### Computed mean nearest-neighbour distance and electron affinity for films that contain arsenic

Each of the 15 films that contain arsenic in the table was calculated with r2SCAN using the unnamed code, and the columns give their mean nearest-neighbour distance and electron affinity.

| crystal | crystal structure | film | mean nearest-neighbour distance (Å) | electron affinity (eV) |
|---|---|---|---|---|
| RbPb2AsBr2(11-20) | P-6m2 | 4.3 Å | 2.964 | 2.87 |
| SrCuAs(11-20) | P6_3/mmc | 6.3 Å | 2.589 | 3.36 |
| LaAs(001) | rock salt | 6.1 Å | 2.978 | 3.37 |
| GaInBiAs(11-20) | R3m | 13.2 Å | 2.567 | 4.07 |
| GaIn2As3(11-20) | P3m1 | 6.4 Å | 2.535 | 4.48 |
| Ag3AsS4(100) | Pmn2_1 | 11.6 Å | 2.300 | 4.49 |
| KAg2AsO4(100) | I-42m | 14.7 Å | 1.974 | 4.53 |
| GaInAsN(11-20) | – | 7 Å, As at the surface | 2.160 | 4.53 |
| Al2In3As5(11-20) | R3m | 6.3 Å | 2.531 | 4.60 |
| FeAsSe(010) | P2_1/c | 5.8 Å | 2.289 | 4.64 |
| CdGeAsP(11-20) | R3m | 10.2 Å | 2.412 | 4.75 |
| Nb2AsP(010) | Imm2 | 3.4 Å | 2.441 | 4.78 |
| PtSbAs(001) | P2_13 | 12.4 Å | 2.525 | 4.80 |
| AlGa3As2P2(010) | Cm | 5.9 Å | 2.367 | 4.90 |
| Co2As2O7(110) | C2/m | 5.0 Å | 1.745 | 4.97 |

Of the crystals listed, LaAs(001) has the largest mean nearest-neighbour distance, 2.978 Å, and Co2As2O7(110) the smallest, 1.745 Å. There is a general tendency in the table for the mean nearest-neighbour distance to be smaller when the electron affinity is larger. The trend does not hold for PtSbAs(001) and KAg2AsO4(100). With 4.80 eV, PtSbAs(001) has the larger electron affinity (against 4.53 eV for KAg2AsO4(100)), but its mean nearest-neighbour distance is larger: 2.525 Å against 1.974 Å.